All entries in the table come from MACE-MPA-0 calculations in MACE 0.3.16 and give the surface energy and mean nearest-neighbour distance of 11 films that contain germanium.

```
crystal            crystal structure    film  surface energy (J/m²)  mean nearest-neighbour distance (Å)
GeSnO4(100)                     Cmmm  12.9 Å                    1.0                                1.925
Si3Ge2SnC2(11-20)               P3m1   9.0 Å                    0.6                                2.098
NiPtSiGe(010)                 Pmc2_1  11.9 Å                    1.5                                2.368
Cu2GeSe3(010)                     Cc  17.6 Å                    0.4                                2.405
Pt3Ge(010)                      C2/m   3.9 Å                    1.5                                2.423
PtIrSiGe(100)                 Pmn2_1  10.8 Å                    1.5                                2.429
NiPd2RuGe2(001)                P-4m2  12.8 Å                    1.1                                2.502
PtGe(100)                       Pnma   8.7 Å                    1.2                                2.503
TaW2Si4Ge2(010)                   Cm   4.6 Å                    1.5                                2.562
Ti2SiGe3(100)                     C2   4.3 Å                    1.2                                2.623
Sc2GeTe4(100)                  I-4m2   5.9 Å                    0.1                                2.787
```

Sc2GeTe4(100) has the largest mean nearest-neighbour distance (2.787 Å) and GeSnO4(100) the smallest mean nearest-neighbour distance (1.925 Å). The table shows no clear relation between mean nearest-neighbour distance and surface energy. Cu2GeSe3(010) and Pt3Ge(010) have nearly the same mean nearest-neighbour distance, 2.405 Å and 2.423 Å, but their surface energy differs clearly, 0.4 J/m² against 1.5 J/m².